# Table of density of states near the Fermi level and maximum atomic spin moment for crystals of space group Pmm2

This table holds calculated density of states near the Fermi level and maximum atomic spin moment for 12 crystals of space group Pmm2. The calculations used LDA and were run in SIESTA. I took the structures from an earlier relaxation with PBEsol.

```
crystal      DOS within 0.2 eV of the Fermi level (states/eV per atom)  max. spin moment of an atom (μB)
Mn2FeNi4Pt                                                        1.27                              3.03
FeNi6Pt                                                           1.26                              2.86
MnNi2Pt                                                           1.26                              3.33
MnFeNi6                                                           1.11                              2.78
Co6NiPd                                                           0.99                              1.62
Co6CuPd                                                           0.98                              1.60
MnFeNiPd                                                          0.98                              3.17
Fe2Ni2PdPt3                                                       0.96                              3.12
Al4Co2NiIr                                                        0.58                              0.00
CoNiSi2                                                           0.47                              0.00
Mn2CuAgP2                                                         0.34                              2.69
Ba2VFeO6                                                          0.27                              3.19
```

In this table, the density of states near the Fermi level and the maximum atomic spin moment show no clear relation. In this set, Mn2FeNi4Pt has the highest density of states near the Fermi level and Ba2VFeO6 the lowest density of states near the Fermi level, with values of 1.27 states/eV per atom and 0.27 states/eV per atom. I split the table into the 4 crystals that contain platinum and the others. The mean density of states near the Fermi level is 1.19 states/eV per atom in the first group and 0.71 states/eV per atom in the second. For Co6NiPd the maximum atomic spin moment is 1.62 μB and for MnFeNiPd it is 3.17 μB, a clear difference, even though their density of states near the Fermi level values, 0.99 states/eV per atom and 0.98 states/eV per atom, are nearly the same.